The table lists the Grüneisen parameter, Young's modulus, entropy at 298 K and static permittivity of 9 crystals that contain cadmium, calculated with PBEsol in VASP.

| crystal | structure | Grüneisen parameter at 300 K | Young's modulus (GPa) | entropy at 298 K (J/(K·mol of atoms)) | static relative permittivity |
|---|---|---|---|---|---|
| Mg2CdS3 | I-4m2 | 0.480 | 48.5 | 29 | 7.49 |
| Al2CdS4 | I-4 | 0.528 | 56.5 | 27 | 8.19 |
| CdSO4 | Cmcm | 0.540 | 72.1 | 21 | 9.53 |
| AlGaCdS4 | I-4 | 0.562 | 57.8 | 29 | 8.85 |
| Zn2CdS3 | P3m1 | 0.637 | 70.6 | 32 | 9.50 |
| CdZnS2 | P-4m2 | 0.654 | 65.2 | 33 | 9.58 |
| MgCdC2O6 | R-3 | 1.226 | 128.7 | 16 | 7.97 |
| CdCl2 | Pnnm | 1.299 | 36.0 | 40 | 11.80 |
| Cd3PbF8 | Pm-3m | 2.244 | 73.5 | 30 | 10.88 |

The highest static permittivity in the set belongs to CdCl2, at 11.80, while Mg2CdS3 has the lowest static permittivity, at 7.49. A higher static permittivity is, in most cases, accompanied by a larger Grüneisen parameter.

The trend does not hold for CdSO4 and MgCdC2O6. Although the static permittivity of CdSO4 is higher (9.53 compared with 7.97), its Grüneisen parameter is smaller, at 0.540 against 1.226. Averaged over the 6 crystals that contain sulfur, the static permittivity is 8.86, against 10.22 for the other crystals.